### Summary of mean nearest-neighbour distance and density for crystals that contain phosphorus

For 6 crystals that contain phosphorus, the mean nearest-neighbour distance and density were calculated in VASP with optPBE-vdW, and the table collects the results.

| crystal | mean nearest-neighbour distance (Å) | density (g/cm³) |
|---|---|---|
| Cs4Ca4SbAs2P (I4mm) | 3.2447 | 3.57 |
| La2PN (P4/nmm) | 2.5422 | 5.48 |
| Al3SbAsP (Cm) | 2.4627 | 3.45 |
| ZnAlPSe (R3m) | 2.3987 | 3.77 |
| BP (zinc blende) | 1.9762 | 2.92 |
| SiBPN4 (R3) | 1.5025 | 2.50 |

On the whole, the mean nearest-neighbour distance rose with the density, though not in every case. This did not hold for La2PN and Cs4Ca4SbAs2P. La2PN had a higher density (5.48 g/cm³, against 3.57 g/cm³ for Cs4Ca4SbAs2P), and yet its mean nearest-neighbour distance was smaller: 2.5422 Å against 3.2447 Å. At the top of the range in density stood La2PN with 5.48 g/cm³, and at the bottom SiBPN4 with 2.50 g/cm³.